The following table contains 6 crystals of space group P6_3/mmc. For each, the bulk modulus, density and volume per atom were computed with rVV10 in Quantum ESPRESSO.

| crystal | bulk modulus (GPa) | density (g/cm³) | volume per atom (Å³) |
|---|---|---|---|
| MoTe2 | 39.81 | 7.26 | 26.8 |
| GaP | 39.67 | 3.31 | 25.3 |
| MoSe2 | 50.06 | 6.61 | 21.3 |
| MoS2 | 57.87 | 4.79 | 18.5 |
| BP | 69.78 | 2.10 | 16.6 |
| BN | 134.95 | 2.25 | 9.1 |

A larger volume per atom mostly goes together with a higher density in this table. One departure from the trend concerns GaP and MoSe2. With a volume per atom of 25.3 Å³, GaP lies above MoSe2 at 21.3 Å³, but its density, 3.31 g/cm³, is lower than that of MoSe2, 6.61 g/cm³. The density of a crystal is its mean atomic mass divided by its volume per atom. If the mass is expressed in u and the volume in Å³, the conversion to g/cm³ requires a factor of 1.6605. The 3 crystals that contain molybdenum have a mean density of 6.22 g/cm³, compared with 2.55 g/cm³ for the remaining ones.